## Overview of formation energy and Fermi velocity in crystals that contain lutetium

The table lists the formation energy and Fermi velocity of 7 crystals that contain lutetium, calculated with PBE in SIESTA 5.4.2. Mean atomic masses are taken from the formulas, while all other values are calculated.

| crystal | formation energy (eV/atom) | mean Fermi velocity (×10⁵ m/s) | mean atomic mass (u) |
|---|---|---|---|
| LuAu (CsCl type) | -0.88 | 7.088 | 186 |
| LuYAuOs (F-43m) | -0.50 | 6.601 | 163 |
| LuYAgOs (F-43m) | -0.30 | 5.828 | 140 |
| LuYCuOs (F-43m) | -0.28 | 5.616 | 129 |
| LuScGaAu (F-43m) | -0.70 | 3.835 | 122 |
| LuBr2 (fluorite) | -1.49 | 3.708 | 112 |
| Li2LuMg (Heusler) | 0.10 | 3.076 | 53 |

There is no exception: mean atomic mass and Fermi velocity put the crystals in identical order. The Fermi velocity ranges from 3.076 ×10⁵ m/s for Li2LuMg to 7.088 ×10⁵ m/s for LuAu. Replacing one element by the next in its group raises the Fermi velocity at each step: LuYCuOs 5.616 ×10⁵ m/s, LuYAgOs 5.828 ×10⁵ m/s, LuYAuOs 6.601 ×10⁵ m/s.